Sheets that contain tungsten: mean nearest-neighbour distance and density of states near the Fermi level

Calculated with PBEsol in CP2K 2026.2, the mean nearest-neighbour distance and density of states near the Fermi level of 9 sheets that contain tungsten are listed here.

| crystal | mean nearest-neighbour distance (Å) | DOS within 0.2 eV of the Fermi level (states/eV per atom) |
|---|---|---|
| ReWO6 | 1.79 | 0.272 |
| ReWS4 | 2.38 | 0.471 |
| WS2 | 2.40 | 0.411 |
| ReWSeS3 | 2.41 | 0.466 |
| ReWSe4 | 2.52 | 0.360 |
| NbWSe4 | 2.55 | 0.586 |
| ReWTe4 | 2.71 | 0.337 |
| WMoTe4 | 2.76 | 0.166 |
| TiWTe4 | 2.76 | 0.747 |

In these data, mean nearest-neighbour distance does not follow density of states near the Fermi level in any clear way.